The unnamed code was used with r2SCAN+D3(BJ) for all entries. The table holds maximum gap near the Fermi level and substitution energy. It covers 6 scandium-doped crystals.

| crystal | crystal structure | defect | max. gap near the Fermi level (eV) | substitution energy (eV) |
|---|---|---|---|---|
| InSb | zinc blende | Sc-doped, cell of 32 atoms | 0.483 | -0.7 |
| InSe | P6_3/mmc | Sc-doped, cell of 32 atoms | 0.925 | -1.4 |
| SnS2 | P6_3mc | Sc-doped, cell of 24 atoms | 1.077 | -2.5 |
| ZrSO | P4/nmm | Sc-doped, cell of 24 atoms | 1.336 | 1.2 |
| ThBaBr6 | Pmma | Sc-doped, cell of 32 atoms | 2.434 | 3.8 |
| BaTiO3 | P4mm | Sc-doped, cell of 40 atoms | 2.436 | 1.4 |

Among these crystals, Sc-doped BaTiO3 has the largest maximum gap near the Fermi level. Sc-doped InSb has the smallest one. The substitution energy tends to follow the maximum gap near the Fermi level. Crystals whose maximum gap near the Fermi level is larger mostly have a substitution energy that is higher. Sc-doped SnS2 and Sc-doped InSb break this trend. Sc-doped SnS2 has the larger maximum gap near the Fermi level of the two, 1.077 eV against 0.483 eV. Yet its substitution energy is lower: -2.5 eV against -0.7 eV.